# The density, volume per atom and minimum direct gap of crystals that contain magnesium from calculation

The table lists the density, volume per atom and minimum direct gap of 7 crystals that contain magnesium, calculated with PBE+D4 in CP2K 2026.2.

```
crystal                   density (g/cm³)  volume per atom (Å³)  minimum direct gap (eV)
MgH2 (rutile)                         1.5                  10.0                      4.6
KMgF3 (cubic perovskite)              3.0                  13.4                      7.2
MgSiN2 (I-42d)                        3.1                  10.7                      3.9
CaMg2As2 (P-3m1)                      3.4                  23.4                      1.5
MgTe (zinc blende)                    3.7                  33.9                      2.2
Mg3Sb2 (P-3m1)                        4.0                  26.3                      1.0
MgSe (rock salt)                      4.2                  20.6                      2.4
```

The extremes of the volume per atom were 33.9 Å³ for MgTe and 10.0 Å³ for MgH2. A larger minimum direct gap was, as a rule, accompanied by a smaller volume per atom. The tendency did not hold for KMgF3 compared with MgH2: with a larger minimum direct gap (7.2 eV against 4.6 eV), KMgF3 had a larger volume per atom, 13.4 Å³ against 10.0 Å³.